# A computational survey of ionisation energy, electron affinity and minimum direct gap in films with (10-10) faces that contain antimony

Using VASP 6.6.1 at the r2SCAN level, we have calculated the ionisation energy, electron affinity and minimum direct gap of 7 films with (10-10) faces that contain antimony. The results are collected in the table below. The geometries used here were obtained from earlier relaxations with PBEsol.

| crystal | crystal structure | film | ionisation energy (eV) | electron affinity (eV) | minimum direct gap (eV) |
|---|---|---|---|---|---|
| LiSbTe2(10-10) | P-3m1 | 14.8 Å | 5.1 | 4.047 | 1.169 |
| KMgSb(10-10) | P6_3mc | 8.3 Å | 2.6 | 1.503 | 1.143 |
| InSb(10-10) | wurtzite | 8.0 Å | 4.8 | 3.845 | 1.002 |
| Li6SbAs(10-10) | R-3m | 6.5 Å | 3.4 | 2.588 | 0.823 |
| In3Sb2As(10-10) | – | 12 Å, As at the surface | 5.0 | 4.190 | 0.816 |
| In3BiSb2(10-10) | – | 12 Å, Bi at the surface | 4.3 | 3.637 | 0.689 |
| In3Sb2P(10-10) | – | 12 Å, P at the surface | 5.1 | 4.422 | 0.689 |

The 4 crystals that contain indium have a mean ionisation energy of 4.8 eV, compared with 3.7 eV for the remainder. In broad terms, the electron affinity tends to be larger where the ionisation energy is higher. Comparing LiSbTe2(10-10) with In3Sb2As(10-10) illustrates a departure from the trend. With an ionisation energy of 5.1 eV against 5.0 eV, LiSbTe2(10-10) might be expected to follow the pattern, yet its electron affinity of 4.047 eV is smaller than the 4.190 eV found for In3Sb2As(10-10).